Maximum zone-centre phonon frequency without LO shift, lattice parameter c and lattice parameter b for a set of crystals of space group C222

For this report I calculated the maximum zone-centre phonon frequency without LO shift, lattice parameter c and lattice parameter b of 6 crystals of space group C222, using PBEsol in CP2K, and the results are gathered in the table below.

```json
[
  {"crystal": "AuPdSn8", "max. phonon at Γ, no LO shift (cm⁻¹)": 150.6, "c (Å)": 6.5964, "b (Å)": 11.8276},
  {"crystal": "Si2GeS6", "max. phonon at Γ, no LO shift (cm⁻¹)": 562.5, "c (Å)": 7.0579, "b (Å)": 10.8170},
  {"crystal": "Ti2SnO6", "max. phonon at Γ, no LO shift (cm⁻¹)": 956.5, "c (Å)": 6.4112, "b (Å)": 10.2862},
  {"crystal": "HfTi2O6", "max. phonon at Γ, no LO shift (cm⁻¹)": 976.7, "c (Å)": 6.4062, "b (Å)": 10.2128},
  {"crystal": "Hf3WO8", "max. phonon at Γ, no LO shift (cm⁻¹)": 767.5, "c (Å)": 5.6152, "b (Å)": 10.1436},
  {"crystal": "WMo2Si6", "max. phonon at Γ, no LO shift (cm⁻¹)": 424.1, "c (Å)": 6.5954, "b (Å)": 7.9441}
]
```

There is a general tendency for the lattice parameter c to be smaller where the maximum zone-centre phonon frequency without LO shift is higher. Si2GeS6 goes against this. Its maximum zone-centre phonon frequency without LO shift is higher than that of AuPdSn8 (562.5 cm⁻¹ against 150.6 cm⁻¹), yet its lattice parameter c is larger (7.0579 Å against 6.5964 Å). Taking the 3 crystals that contain oxygen on their own gives a mean maximum zone-centre phonon frequency without LO shift of 900.2 cm⁻¹, while the rest of the table averages 379.1 cm⁻¹. Looking at the maximum zone-centre phonon frequency without LO shift, the two ends of the range are HfTi2O6 at 976.7 cm⁻¹ and AuPdSn8 at 150.6 cm⁻¹.